Calculated with PBEsol+DMFT in w2dynamics, the maximum instantaneous d-shell moment, maximum lasting d-shell moment and Sommerfeld coefficient of 12 crystals of two elements are summarized in the following table. For the geometries, we relied on an earlier relaxation with r2SCAN. The calculations assume a paramagnet at 600 K.

```
crystal   structure  max. instantaneous moment of a d shell (μB)  max. lasting moment of a d shell (μB)  Sommerfeld coefficient γ (mJ/(K²·mol of atoms))
Mn2C         I4/mcm                                         2.26                                    1.0                                            8.528
NbMo           Cmmm                                         1.76                                    0.1                                            1.567
In6Rh        P4/mmm                                         1.12                                    0.0                                            1.249
IrMo3         Pm-3n                                         1.77                                    0.2                                            3.299
VCo       CsCl type                                         1.99                                    0.8                                           14.605
Nb3Ni         Pm-3n                                         1.74                                    0.1                                            2.909
Cr2B         I4/mcm                                         1.91                                    0.2                                            2.623
VCo3     Cu3Au type                                         1.84                                    0.2                                            2.934
Ta3Ru          Cmcm                                         1.52                                    0.0                                            1.034
VC        rock salt                                         1.72                                    0.1                                            1.554
NiTe2     CdI2 type                                         1.01                                    0.1                                            1.438
Au3Pd        I4/mmm                                         0.62                                    0.0                                            0.682
```

VCo shows the largest Sommerfeld coefficient in the set, 14.605 mJ/(K²·mol of atoms), and Au3Pd the smallest, 0.682 mJ/(K²·mol of atoms). With few exceptions, the Sommerfeld coefficient is larger where the maximum lasting d-shell moment is larger. Exceptions do occur. Mn2C has a larger maximum lasting d-shell moment than VCo (1.0 μB against 0.8 μB), yet its Sommerfeld coefficient is smaller (8.528 mJ/(K²·mol of atoms) against 14.605 mJ/(K²·mol of atoms)). The 3 crystals that contain vanadium have a mean Sommerfeld coefficient of 6.364 mJ/(K²·mol of atoms), compared with 2.592 mJ/(K²·mol of atoms) for the rest.